Volume per atom and shear modulus of crystals that contain tungsten

For 20 crystals that contain tungsten, the volume per atom and shear modulus were computed at the MACE-MPA-0 level in MACE and are listed here.

```
crystal            volume per atom (Å³)  shear modulus (GPa)
HfTiWC (P-6m2)                    15.00                   58
TaW2B6 (R-3m)                      8.89                  155
Zn3WN4 (Pmc2_1)                   12.90                   38
V2WMoO8 (P1)                      10.78                   73
TiW4 (C2/m)                       16.05                  117
Zr3Ru2WSi3 (Amm2)                 16.27                   90
W2Si3Ge (I4_1md)                  13.92                  179
Ta2WB6 (R-3m)                      9.12                  186
Hf3WO8 (C2/m)                     12.69                   78
TiAl2W3C2 (P-6m2)                 13.39                  107
ZrWO5 (P1)                        14.99                   58
WMoSi4 (Cmmm)                     13.54                  188
WMo (Cmmm)                        15.84                  133
VWSi2Ge2 (P4mm)                   14.03                  123
TiWO4 (P2_1/c)                    11.55                   72
TiVWGe6 (P2)                      15.34                  104
Ta2W3 (C2/m)                      16.88                  108
FeCo4W3P4 (Pm)                    11.67                  101
WMoO6 (Cmmm)                      15.61                   92
WMoSi2Ge2 (Aem2)                  14.45                  147
```

The volume per atom was largest for Ta2W3 (16.88 Å³) and smallest for TaW2B6 (8.89 Å³). No clear trend linked the shear modulus to the volume per atom in this set of crystals. We split the table into the 3 crystals that contain tantalum and the rest. Their mean volumes per atom were 11.63 Å³ and 14.00 Å³.